I used CP2K with LDA to calculate the mean nearest-neighbour distance, formation energy and density of 8 crystals that contain lead. The table collects the results. As is usual for LDA, the calculated volumes are slightly smaller than measured, so the densities come out slightly high.

<table>
<tr><th>crystal</th><th>structure</th><th>mean nearest-neighbour distance (Å)</th><th>formation energy (eV/atom)</th><th>density (g/cm³)</th></tr>
<tr><td>Si11Pb</td><td>P3m1</td><td>2.348</td><td>0.105</td><td>3.5</td></tr>
<tr><td>Si9Pb</td><td>I-4m2</td><td>2.368</td><td>0.112</td><td>3.6</td></tr>
<tr><td>SnPbCS</td><td>R3m</td><td>2.338</td><td>0.530</td><td>6.6</td></tr>
<tr><td>HgPbSeS</td><td>Pmm2</td><td>2.628</td><td>-0.206</td><td>7.1</td></tr>
<tr><td>Sn2Pb2TeSe2S</td><td>Pmmm</td><td>2.946</td><td>-0.415</td><td>7.5</td></tr>
<tr><td>PbS</td><td>rock salt</td><td>2.903</td><td>-0.617</td><td>8.1</td></tr>
<tr><td>Pb5Te2Se2S</td><td>Imm2</td><td>2.994</td><td>-0.444</td><td>8.6</td></tr>
<tr><td>Ni3Pb2S2</td><td>R-3m</td><td>2.312</td><td>-0.400</td><td>9.5</td></tr>
</table>

The mean nearest-neighbour distance of Pb5Te2Se2S, 2.994 Å, is the largest in the table, and that of Ni3Pb2S2, 2.312 Å, is the smallest. The formation energy and the mean nearest-neighbour distance tend to move in opposite directions, with some exceptions. The tendency does not hold for Si9Pb and Ni3Pb2S2. The formation energy of Si9Pb is higher (0.112 eV/atom against -0.400 eV/atom), but its mean nearest-neighbour distance (2.368 Å) is larger than that of Ni3Pb2S2 (2.312 Å).